The table below lists the band gap, density and formation energy of 9 crystals of space group P6_3/mmc that contain sulfur, all calculated with PBE in GPAW 26.7.0.

```json
[
  {"crystal": "TaInS2", "band gap (eV)": 0.00, "density (g/cm³)": 6.957, "formation energy (eV/atom)": -0.88},
  {"crystal": "LiNbS2", "band gap (eV)": 0.69, "density (g/cm³)": 4.277, "formation energy (eV/atom)": -1.35},
  {"crystal": "CuInS2", "band gap (eV)": 0.81, "density (g/cm³)": 4.277, "formation energy (eV/atom)": -0.40},
  {"crystal": "Na2S", "band gap (eV)": 1.70, "density (g/cm³)": 2.078, "formation energy (eV/atom)": -0.98},
  {"crystal": "Sn2SN2", "band gap (eV)": 0.00, "density (g/cm³)": 6.436, "formation energy (eV/atom)": 0.26},
  {"crystal": "CuS", "band gap (eV)": 0.00, "density (g/cm³)": 4.556, "formation energy (eV/atom)": -0.20},
  {"crystal": "BaSnS3", "band gap (eV)": 0.46, "density (g/cm³)": 4.389, "formation energy (eV/atom)": -1.04},
  {"crystal": "TaPbS2", "band gap (eV)": 0.00, "density (g/cm³)": 8.472, "formation energy (eV/atom)": -0.89},
  {"crystal": "BaS", "band gap (eV)": 2.50, "density (g/cm³)": 3.488, "formation energy (eV/atom)": -2.01}
]
```

As a rule, though not without exceptions, the crystals whose band gap is larger are those whose density is lower. Not every pair follows the trend. Compare BaS and Na2S: the band gap is 2.50 eV for BaS and 1.70 eV for Na2S, while the density is 3.488 g/cm³ and 2.078 g/cm³, so here the density is higher for the crystal whose band gap is larger.